The elastic constant C33 and elastic constant C44 below were calculated for 20 crystals of space group I-4 with PET-OMAD-S, using UPET.

```
crystal     C33 (GPa)  C44 (GPa)
Ca2TiGeP4        31.7          1
Ca2TiGeAs4       30.2          2
CaMgW2S8         40.5         10
Li2CdSiTe4       37.2         17
In2HgTe4         39.8         19
Ge5SnPb4         54.4         21
ZnIn2Te4         39.0         21
CuAgHgPbS4       68.6         24
AlInHgSe4        47.1         25
GaAgSiSe4        53.5         26
Al2HgTe4         47.2         26
BPSe4            44.6         27
AlAgSiSe4        58.1         27
HgAl2Se4         52.9         28
Ga2HgSe4         53.3         28
MgCu2GeSe4       82.9         32
AlIn4SbAs4       74.2         34
ZnAlGaSe4        68.1         36
Zn4TeSe2S        83.5         38
GaCu2BTe4        87.7         39
```

Crystals with a higher elastic constant C44 mostly have a higher elastic constant C33 as well. Compare BPSe4 and Ge5SnPb4: the elastic constant C44 of BPSe4 is higher (27 GPa against 21 GPa), but its elastic constant C33 is lower (44.6 GPa against 54.4 GPa). Crystals that contain calcium (3 in the table) average 4 GPa in elastic constant C44, the rest 28 GPa.